# Calculated volume per atom, density of states near the Fermi level, Fermi velocity and density of crystals of space group P-6m2 that contain germanium

The volume per atom, density of states near the Fermi level, Fermi velocity and density of 9 crystals of space group P-6m2 that contain germanium were computed with PBE in GPAW. The table collects the results.

```
crystal	volume per atom (Å³)	DOS within 0.2 eV of the Fermi level (states/eV per atom)	mean Fermi velocity (×10⁵ m/s)	density (g/cm³)
LaGePb	29.095	0.618	5.27	7.97
Fe2GeP	12.924	0.611	3.67	6.92
LaInGe	26.510	0.289	4.75	6.81
ZrTiGe2	19.062	0.229	3.74	6.19
SrCdGe	28.534	0.445	4.13	5.29
SrGeSn	30.336	0.449	7.36	5.09
BaAlGe	28.878	0.539	4.64	4.54
SrAlGe	25.877	0.422	5.98	4.00
SrMgGe	28.783	0.486	2.85	3.55
```

The density is highest for LaGePb and lowest for SrMgGe. Across the table, the density does not predict the density of states near the Fermi level in any clear way.

The mean density is 4.48 g/cm³ over the 4 crystals that contain strontium and 6.49 g/cm³ over the remaining ones. The density of Fe2GeP (6.92 g/cm³) is close to that of LaInGe (6.81 g/cm³). The density of states near the Fermi level, however, is 0.611 states/eV per atom for Fe2GeP and 0.289 states/eV per atom for LaInGe.